## Values of outward shift of the neighbours and maximum shift of a host atom calculated for point defects in crystals that contain zinc

We calculated the outward shift of the neighbours and maximum shift of a host atom of 16 point defects in crystals that contain zinc with MACE-MPA-0 in MACE 0.3.16 and list the results below.

```
crystal        crystal structure                                                     defect  mean outward shift of neighbours (Å)  max. shift of a host atom (Å)
MgZnRh4O8                  F-43m                               Rh vacancy, cell of 27 atoms                                   0.2                           0.20
Zn8Cu5                     I-43m         Cu-on-Zn antisite (11-fold site), cell of 26 atoms                                   0.0                           0.07
Zn2CdTe3                      Cm          Zn-on-Cd antisite (site 1 of 2), cell of 36 atoms                                  −0.1                           0.17
ZnCdO2                      P3m1                               Cd vacancy, cell of 35 atoms                                   0.1                           0.38
Mg3ZnO4                     R-3m                 Mg vacancy (site 1 of 2), cell of 31 atoms                                   0.1                           0.15
Mg3Zn5O8                      Pm          Mg-on-Zn antisite (site 2 of 5), cell of 32 atoms                                   0.0                           0.03
Zn2SiGeN4                     Pc          Ge-on-Zn antisite (site 1 of 2), cell of 32 atoms                                   0.1                           0.22
ScZnInO4                    Imma  O vacancy (next to 2 In, 1 Sc and 1 Zn), cell of 27 atoms                                   0.0                           0.36
Zn3Hg3Te2Se3S               P31m                        Hg-on-Zn antisite, cell of 36 atoms                                   0.2                           0.19
Zn5CdO6                     P3m1                 Zn vacancy (site 2 of 5), cell of 35 atoms                                   0.3                           0.42
Zn2CdO3                   P6_3mc        O vacancy (next to 3 Cd and 1 Zn), cell of 47 atoms                                  −0.2                           0.29
MgZn2O3                       R3                 Mg vacancy (site 1 of 2), cell of 23 atoms                                   0.2                           0.26
La2TiZnO6                    R-3                        Zn-on-La antisite, cell of 30 atoms                                  −0.3                           0.34
Zn3CdO4                     P3m1                  O vacancy (site 2 of 4), cell of 31 atoms                                  −0.1                           0.31
ZnO                  zinc blende                                O vacancy, cell of 31 atoms                                  −0.3                           0.25
Zn2Al3GaO8                    Cm          Al-on-Zn antisite (site 1 of 2), cell of 28 atoms                                  −0.2                           0.21
```

Knowing the outward shift of the neighbours of a crystal in this set says little about its maximum shift of a host atom. A mean maximum shift of a host atom of 0.16 Å is found for the 4 crystals that contain magnesium, compared with 0.27 Å for all others. Among these crystals, the maximum shift of a host atom is largest for the Zn vacancy in Zn5CdO6 (0.42 Å) and smallest for the Mg-on-Zn antisite in Mg3Zn5O8 (0.03 Å).